Listed below are the calculated bulk modulus, formation energy and shear modulus of 13 crystals that contain sulfur. The calculations were done with r2SCAN+D3(BJ) in the unnamed code.

```
crystal           bulk modulus (GPa)  formation energy (eV/atom)  shear modulus (GPa)
Ti3TeS5 (Cm)                    40.2                       -1.31                   24
HfMoS4 (P-6m2)                  50.5                       -1.27                   27
Ti3Te4S2 (P1)                   32.1                       -0.95                   16
Ga4SeS3 (Cm)                    34.1                       -0.79                   22
TiSn2TeSeS4 (Cm)                30.5                       -0.73                   19
Ga4Se3S (Cm)                    31.9                       -0.72                   20
Ga4Se3S (P3m1)                  32.5                       -0.71                   20
In4TeSeS2 (P3m1)                26.9                       -0.63                   15
Ga4TeSe2S (P3m1)                30.6                       -0.61                   20
CSO (R3m)                        6.9                       -0.60                    4
SnSeS (P3m1)                    33.7                       -0.51                   21
Sn4TeS7 (Fmm2)                  27.0                       -0.44                   13
Au2C2SN2O (Pm)                  16.1                        0.10                    5
```

Of all entries, Au2C2SN2O shows the highest formation energy, at 0.10 eV/atom, while Ti3TeS5 shows the lowest formation energy, at -1.31 eV/atom. Looking down the table, one sees that the formation energy mostly runs opposite to the bulk modulus: crystals with a higher bulk modulus usually have a lower formation energy. SnSeS is an exception to this trend: its bulk modulus is higher than that of TiSn2TeSeS4 (33.7 GPa against 30.5 GPa), yet its formation energy is higher (-0.51 eV/atom against -0.73 eV/atom).